# Density of states near the Fermi level and distance to the site's neighbours of point defects in crystals that contain bismuth

Using VASP 6.6.1 with r2SCAN, we calculated the density of states near the Fermi level and distance to the site's neighbours of 15 point defects in crystals that contain bismuth. The table summarises these values.

```
crystal      crystal structure                      defect  DOS within 0.4 eV of the Fermi level (states/eV per atom)  mean distance to neighbours (Å)
Ba2Pd4BiAs3               I4mm                      25% Cu                                                        0.3                           2.5406
RuBiO3                     R3c  Pb-doped, cell of 30 atoms                                                        0.7                           2.5692
InAu2Bi                  P-6m2                    12.5% Ag                                                        0.3                           2.9181
La2BiO2                 I4/mmm                      25% Lu                                                        0.1                           2.1989
Nb6BiSb                   Pm-3  Sn-doped, cell of 32 atoms                                                        0.7                           2.9688
In2BiAs                      –             11.1% Se, sheet                                                        0.2                           2.8392
GaInBi2                   R-3m  Cd-doped, cell of 28 atoms                                                        0.5                           3.1043
PtBi2                     Pa-3                      25% Ag                                                        0.4                           2.9059
TaBiSN2                  P-6m2                      25% Pb                                                        0.2                           2.3967
PtBiTe                   P2_13                     12.5% W                                                        0.5                           2.5366
Bi                        R-3m                    3.12% Sb                                                        0.2                           3.3176
Nb3Bi                    Pm-3n  Cd-doped, cell of 32 atoms                                                        0.9                           2.9718
LuBi                 rock salt                      25% Si                                                        0.3                           3.0456
PdBi                 NiAs type                    12.5% Sb                                                        0.5                           2.7403
LiBi                    P4/mmm  Sb-doped, cell of 32 atoms                                                        0.3                           3.1695
```

For the distance to the site's neighbours, the two extremes are Bi with 3.12% Sb, at 3.3176 Å, and La2BiO2 with 25% Lu, at 2.1989 Å. For this set of crystals, the distance to the site's neighbours and the density of states near the Fermi level vary without any clear link between them. The distance to the site's neighbours of Ba2Pd4BiAs3 with 25% Cu (2.5406 Å) is close to that of Pb-doped RuBiO3 (2.5692 Å). Their density of states near the Fermi level, however, is quite different, 0.3 states/eV per atom for Ba2Pd4BiAs3 with 25% Cu and 0.7 states/eV per atom for Pb-doped RuBiO3.